Calculated volume per atom and density of crystals of three elements

This table collects calculated volume per atom and density for 16 crystals of three elements, obtained with revTPSS in VASP. Unlike the other columns, the mean atomic mass comes directly from the formula, not from the calculations.

| crystal | structure | mean atomic mass (u) | volume per atom (Å³) | density (g/cm³) |
|---|---|---|---|---|
| ScAl2N3 | P3m1 | 23.49 | 11.86 | 3.288 |
| Cs3NbO8 | I-42m | 51.64 | 19.59 | 4.376 |
| GaAlAs2 | Pmn2_1 | 61.64 | 22.90 | 4.470 |
| AlInAs2 | Pmn2_1 | 72.91 | 25.54 | 4.741 |
| SiGe2Sn | R3m | 73.01 | 25.08 | 4.835 |
| LiBiS2 | P4/mmm | 70.01 | 21.44 | 5.422 |
| Ge2TeS | P4/mmm | 76.23 | 23.18 | 5.460 |
| LaScO3 | cubic perovskite | 46.37 | 13.42 | 5.736 |
| Sn2TeS | P4/mmm | 99.27 | 28.27 | 5.830 |
| AlInBi2 | R3m | 139.94 | 35.40 | 6.564 |
| GaIn3N4 | P-43m | 58.78 | 14.69 | 6.643 |
| GaInO3 | R32 | 46.51 | 11.39 | 6.783 |
| Pb2TeS | P4/mmm | 143.51 | 30.52 | 7.808 |
| CoNiB | Fmmm | 42.81 | 8.40 | 8.465 |
| ZrHfN2 | P4/mmm | 74.43 | 11.75 | 10.515 |
| Hf3C2N | C2/m | 95.58 | 12.06 | 13.157 |

The volume per atom ranges from 8.40 Å³ for CoNiB to 35.40 Å³ for AlInBi2. Most crystals with a higher mean atomic mass also show a larger volume per atom, although the pattern is not strict. Against this tendency, ZrHfN2 combines a higher mean atomic mass than Cs3NbO8 (74.43 u against 51.64 u) with a volume per atom that is smaller (11.75 Å³ against 19.59 Å³). In mean atomic mass, SiGe2Sn and ZrHfN2 are close, at 73.01 u and 74.43 u, yet in volume per atom they are well apart, at 25.08 Å³ and 11.75 Å³. Replacing one element by the next in its group raises the volume per atom at each step: Ge2TeS 23.18 Å³, Sn2TeS 28.27 Å³, Pb2TeS 30.52 Å³. For the 4 crystals that contain nitrogen, the mean volume per atom comes to 12.59 Å³. The remaining crystals average 22.09 Å³.